The calculations covered 11 crystals of space group P3m1 that contain nitrogen. They were done in SIESTA 5.4.2 with PW91. The table records the minimum direct gap, density and lattice parameter a for each.

```
crystal    minimum direct gap (eV)  density (g/cm³)   a (Å)
GaInN2                        0.17            6.253  3.4155
GaAl3N4                       3.23            3.902  3.1566
ScGa2B3N6                     2.51            4.501  2.9370
ScAlN2                        3.23            3.289  3.3464
AlBPN                         1.37            2.922  3.1875
Ga2InN3                       0.34            6.127  3.3494
Y2AlInN4                      1.11            4.873  3.6400
AlBN2                         5.05            3.255  2.8736
AlGaInN3                      0.73            5.447  3.3038
AlGa2N3                       2.22            5.025  3.1903
ScGaN2                        2.25            4.465  3.3779
```

A larger minimum direct gap generally went with a smaller lattice parameter a. This was a tendency, not a strict rule. The tendency failed for ScAlN2 and AlBPN. ScAlN2 had a larger minimum direct gap (3.23 eV against 1.37 eV). But its lattice parameter a of 3.3464 Å was larger than the 3.1875 Å of AlBPN. The mean lattice parameter a was 2.9994 Å for the 3 crystals that contain boron. It was 3.3475 Å for all other crystals. Y2AlInN4 had the largest lattice parameter a in the table, 3.6400 Å. AlBN2 had the smallest, 2.8736 Å.